Using LDA in GPAW, the density of states near the Fermi level and Fermi velocity were calculated for 9 crystals of space group P-6m2, and these values make up the table below. Before these calculations, the structures of the crystals had been relaxed with a different method, PBE. It should be said that the mean atomic mass does not come from the calculations but simply from the formula of each crystal.

```
crystal  DOS within 0.2 eV of the Fermi level (states/eV per atom)  mean atomic mass (u)  mean Fermi velocity (×10⁵ m/s)
AlCo2Cu                                                       1.32                    52                           2.027
Co2NiCu                                                       0.99                    60                           2.963
NbMoN2                                                        0.46                    54                           3.874
AlIn3                                                         0.45                    93                          10.924
SrAlGe                                                        0.43                    62                           5.921
GaIr2Sb                                                       0.40                   144                           7.209
AgAu2Pd                                                       0.40                   152                           8.113
AgAu2Sn                                                       0.31                   155                          11.345
HfTaC2                                                        0.29                    96                           6.022
```

Crystals with a higher mean atomic mass tend to have a higher Fermi velocity as well, although this is a general tendency and not a strict rule. One exception can be seen when comparing GaIr2Sb with AlIn3. Although GaIr2Sb has the higher mean atomic mass (144 u against 93 u), its Fermi velocity of 7.209 ×10⁵ m/s is lower than that of AlIn3, which is 10.924 ×10⁵ m/s. The Fermi velocity ranges from 2.027 ×10⁵ m/s for AlCo2Cu, which has the lowest Fermi velocity, up to 11.345 ×10⁵ m/s for AgAu2Sn, which has the highest Fermi velocity.